Listed below are 6 crystals of space group P-6m2 together with their density of states near the Fermi level, degree of spin polarisation near the Fermi level and net spin moment per atom. These values were obtained from calculations with r2SCAN+rVV10 performed in VASP 6.6.1. Before these calculations, the structures were relaxed with PBE+D3(BJ). The mean atomic mass required no calculation of the crystal and was obtained from the formula alone.

```
crystal	DOS within 0.2 eV of the Fermi level (states/eV per atom)	degree of spin polarisation (%)	net moment per atom (μB)	mean atomic mass (u)
NbVS4	0.5	3.11	0.1	45.3
VCrS4	0.1	41.13	0.2	38.5
VMoS4	0.1	53.35	0.2	45.9
VWS4	0.1	57.48	0.2	60.5
VAsSe4	0.2	1.58	0.2	73.6
VReSe4	0.5	5.10	0.2	92.2
```

The degree of spin polarisation near the Fermi level ranged from 1.58 % for VAsSe4 to 57.48 % for VWS4. The density of states near the Fermi level and the degree of spin polarisation near the Fermi level tended to move in opposite directions: where the density of states near the Fermi level was higher, the degree of spin polarisation near the Fermi level was usually lower. A comparison of VReSe4 and VAsSe4 gave a contrary result: VReSe4 had a higher density of states near the Fermi level (0.5 states/eV per atom, against 0.2 states/eV per atom for VAsSe4), but its degree of spin polarisation near the Fermi level was higher (5.10 %, against 1.58 %). The degree of spin polarisation near the Fermi level increased steadily down the group in the series VCrS4 41.13 %, VMoS4 53.35 %, VWS4 57.48 %.